For this exercise we computed the net spin moment per atom and Fermi velocity of 10 crystals that contain ruthenium with PBEsol, using GPAW 26.7.0, and collected the results in the following table. The structures entering these calculations come from an earlier relaxation with PBE.

```
crystal             net moment per atom (μB)  mean Fermi velocity (×10⁵ m/s)
CoNiRu (I4mm)                           0.49                             3.2
CoRuSiGe (P4mm)                         0.17                             3.1
MnGaPtRu (F-43m)                        1.01                             2.0
AlCoRu (I4mm)                           0.70                             2.9
CoRhRu2 (P-6m2)                         0.25                             4.0
AlFeNiRu (F-43m)                        1.01                             2.4
CoNiRu2 (P-6m2)                         0.19                             3.3
Fe2PdRu (P4/mmm)                        1.19                             3.0
Co3Ru (Cu3Au type)                      0.86                             2.7
CoRu2Mo (P-6m2)                         0.37                             3.5
```

As a rule, though not without exceptions, the crystals whose net spin moment per atom is larger are those whose Fermi velocity is lower. Contrary to this tendency, CoRu2Mo has a larger net spin moment per atom than CoRuSiGe (0.37 μB against 0.17 μB), while its Fermi velocity is higher (3.5 ×10⁵ m/s against 3.1 ×10⁵ m/s). If we split the table into the 7 crystals that contain cobalt and the remaining ones, the mean Fermi velocity is 3.2 ×10⁵ m/s for the first group and 2.5 ×10⁵ m/s for the second.